Computed maximum gap near the Fermi level, distance to the site's neighbours and change in volume per atom for point defects in crystals that contain oxygen

PBE calculations performed in CP2K 2026.2 provide the maximum gap near the Fermi level, distance to the site's neighbours and change in volume per atom of the 10 point defects in crystals that contain oxygen collected here.

| crystal | crystal structure | defect | max. gap near the Fermi level (eV) | mean distance to neighbours (Å) | change in volume (%) |
|---|---|---|---|---|---|
| LuY2ScO6 | P3m1 | F-doped, cell of 30 atoms | 3.82 | 2.35 | 1.13 |
| CsAlO2 | Fd-3m | Cl-doped, cell of 32 atoms | 3.75 | 2.40 | 6.57 |
| SrTiO3 | cubic perovskite | Ba-doped, cell of 40 atoms | 1.74 | 2.84 | 0.91 |
| SnPb2O4 | P4_2/mbc | Ta-doped, cell of 28 atoms | 1.50 | 2.01 | 0.66 |
| KNbO3 | Amm2 | 16.7% W, −1% biaxial strain in the (100) plane | 1.47 | 1.94 | -0.51 |
| InGaZnO4 | R3m | 25% Si | 1.01 | 1.78 | -0.44 |
| WO3 | P4/nmm | 12.5% Ta | 0.85 | 1.93 | 0.76 |
| Ag4SO | P-43m | N-doped, cell of 24 atoms | 0.56 | 2.05 | -0.84 |
| HfGeSn2O8 | Imm2 | 16.7% Bi | 0.31 | 2.23 | 2.13 |
| Ta2O5 | Cmmm | 10% P | 0.30 | 2.06 | 0.36 |

Among these crystals, Cl-doped CsAlO2 has the largest change in volume per atom (6.57 %) and N-doped Ag4SO the smallest change in volume per atom (-0.84 %). A larger change in volume per atom is, for most entries, accompanied by a larger distance to the site's neighbours. WO3 with 12.5% Ta and N-doped Ag4SO run counter to this tendency. With 0.76 %, WO3 with 12.5% Ta has a larger change in volume per atom than N-doped Ag4SO with -0.84 %, but a smaller distance to the site's neighbours: 1.93 Å compared with 2.05 Å. Likewise, HfGeSn2O8 with 16.7% Bi combines a larger change in volume per atom than Ba-doped SrTiO3 (2.13 % versus 0.91 %) with a smaller distance to the site's neighbours (2.23 Å versus 2.84 Å).